Below are 10 crystals of space group P-3m1. The formation energy and minimum direct gap shown for them are LDA results from GPAW 26.7.0. The mean atomic mass needs no calculation of this kind. You can read it off the formula.

\begin{tabular}{lrrr}
\hline
crystal & mean atomic mass (u) & formation energy (eV/atom) & minimum direct gap (eV) \\
\hline
Sr3ZrTi2O9 & 40 & -3.5680 & 2.5 \\
Sc2InN3 & 41 & -1.5160 & 2.0 \\
Na3TaSb2O9 & 42 & -2.2159 & 2.3 \\
K3TaSb2O9 & 46 & -2.2988 & 1.8 \\
In2Ge2O5 & 51 & -1.3240 & 0.4 \\
BaMg2As2 & 67 & -0.9748 & 1.5 \\
TiTl4SnF12 & 67 & -2.6276 & 3.6 \\
LaLu2YO6 & 67 & -3.7959 & 3.1 \\
Ba2SnS3 & 82 & -1.6099 & 1.5 \\
Y2Se3 & 83 & -1.8080 & 1.4 \\
\hline
\end{tabular}

The minimum direct gap and the formation energy tend to go opposite ways. A larger minimum direct gap usually comes with a lower formation energy. There can be exceptions. Not every pair follows this. For Sc2InN3, the minimum direct gap is 2.0 eV, above the 1.4 eV of Y2Se3. But the formation energy of Sc2InN3 is −1.5160 eV/atom, which is higher than the −1.8080 eV/atom of Y2Se3. In the table, TiTl4SnF12 has the largest minimum direct gap. That value is 3.6 eV. At the other end sits In2Ge2O5, with 0.4 eV.